This brief covers 7 crystals of the Cu3Au type that contain palladium. For each, it gives lattice parameter a, elastic constant C44, Poisson's ratio and formation energy. The values come from PET-OMat-S calculations run in UPET.

| crystal | a (Å) | C44 (GPa) | Poisson's ratio | formation energy (eV/atom) |
|---|---|---|---|---|
| Au3Pd | 4.098 | 35 | 0.4240 | -0.10 |
| Pd3Ge | 3.931 | 74 | 0.3477 | -0.38 |
| Mg3Pd | 4.208 | 53 | 0.3438 | -0.35 |
| ScPd3 | 4.007 | 79 | 0.3370 | -0.85 |
| Pd3Sn | 4.039 | 70 | 0.3291 | -0.52 |
| YPd3 | 4.126 | 64 | 0.3238 | -0.87 |
| LaPd3 | 4.230 | 48 | 0.3154 | -0.81 |

At the top of the formation energy range is Au3Pd, with -0.10 eV/atom. At the bottom is YPd3, with -0.87 eV/atom. The trend is positive. A higher formation energy usually comes with a higher Poisson's ratio.

Mg3Pd goes against this trend. Its formation energy is higher than that of Pd3Ge, -0.35 eV/atom against -0.38 eV/atom. Yet its Poisson's ratio is lower, 0.3438 against 0.3477. Take ScPd3 -0.85 eV/atom, YPd3 -0.87 eV/atom, LaPd3 -0.81 eV/atom. Only one element differs, each a row further down the same group. The formation energy shows no steady trend.